Table: minimum direct gap, electron affinity and ionisation energy of films with (10-10) faces

Here we look at 12 films with (10-10) faces. For each one the table gives minimum direct gap, electron affinity and ionisation energy, calculated with HSE06@PBE using GPAW. A different method, LDA, was used to relax the structures first.

| crystal | crystal structure | film | minimum direct gap (eV) | electron affinity (eV) | ionisation energy (eV) |
|---|---|---|---|---|---|
| GaInO3(10-10) | P6_3/mmc | 8.6 Å | 2.99 | 4.5 | 7.33 |
| InP(10-10) | wurtzite | 10.7 Å | 1.81 | 3.7 | 5.49 |
| CdTe(10-10) | wurtzite | 15.7 Å | 1.93 | 3.7 | 5.59 |
| AlP(10-10) | wurtzite | 6.6 Å | 2.97 | 3.6 | 6.22 |
| Ga3As2P(10-10) | – | 10 Å, P at the surface | 1.95 | 3.6 | 5.55 |
| GaP(10-10) | wurtzite | 6.6 Å | 2.39 | 3.6 | 5.70 |
| GaAs(10-10) | wurtzite | 13.7 Å | 1.62 | 3.6 | 5.18 |
| Mg2ZnO3(10-10) | P-3m1 | 5.1 Å | 3.71 | 3.5 | 7.18 |
| MgS(10-10) | P6_3mc | 6.9 Å | 4.24 | 2.7 | 6.91 |
| K2BrCl(10-10) | R-3m | 6.4 Å | 4.68 | 1.4 | 6.08 |
| SiC(10-10) | wurtzite | 5.3 Å, H-capped | 4.65 | 1.3 | 5.70 |
| Cs2ZrF6(10-10) | P-3m1 | 10.7 Å | 8.49 | 0.5 | 9.03 |

Sorting the rows by minimum direct gap reveals a pattern. Crystals whose minimum direct gap is larger tend to have an ionisation energy that is higher, though not in every case. K2BrCl(10-10) and GaInO3(10-10) go against this tendency. K2BrCl(10-10) has the larger minimum direct gap of the two (4.68 eV and 2.99 eV), but its ionisation energy of 6.08 eV is lower than that of GaInO3(10-10), which is 7.33 eV. Cs2ZrF6(10-10) has the largest minimum direct gap in the table, 8.49 eV. At the other end, GaAs(10-10) has the smallest minimum direct gap, 1.62 eV.